# Calculated gap between filled and empty levels and distance to the site's neighbours for point defects in crystals that contain molybdenum

Here we look at 8 point defects in crystals that contain molybdenum. The table shows their gap between filled and empty levels and distance to the site's neighbours. We calculated these values with PBEsol, using GPAW.

| crystal | crystal structure | defect | gap between filled and empty levels (eV) | mean distance to neighbours (Å) |
|---|---|---|---|---|
| MoF3 | R-3c | W-doped, cell of 32 atoms | 0.8 | 2.03 |
| CaMoO4 | I4_1/a | 12.5% N | 0.3 | 1.82 |
| Mo2TeSeS2 | – | 12.5% Fe, sheet | 0.2 | 2.37 |
| W2MoSe3S3 | – | Br-doped, sheet, cell of 27 atoms | 0.1 | 2.66 |
| MoS2 | – | P-doped, sheet, cell of 36 atoms | 0.1 | 2.38 |
| TlMo3Se3 | P6_3/m | Ag-doped, cell of 28 atoms | 0.0 | 3.44 |
| WMoSi4 | P2 | Nb-doped, cell of 36 atoms | 0.0 | 2.63 |
| KMo3Te3 | P6_3/m | 16.7% W | 0.0 | 2.76 |

Now compare the gap between filled and empty levels with the distance to the site's neighbours. Crystals with a larger gap between filled and empty levels mostly have a smaller distance to the site's neighbours. This is a tendency, not a strict rule. Here is one exception. The gap between filled and empty levels of W-doped MoF3 is 0.8 eV, and that of CaMoO4 with 12.5% N is 0.3 eV. So W-doped MoF3 has the larger gap between filled and empty levels. But the distance to the site's neighbours of W-doped MoF3 is larger: 2.03 Å, compared with 1.82 Å for CaMoO4 with 12.5% N.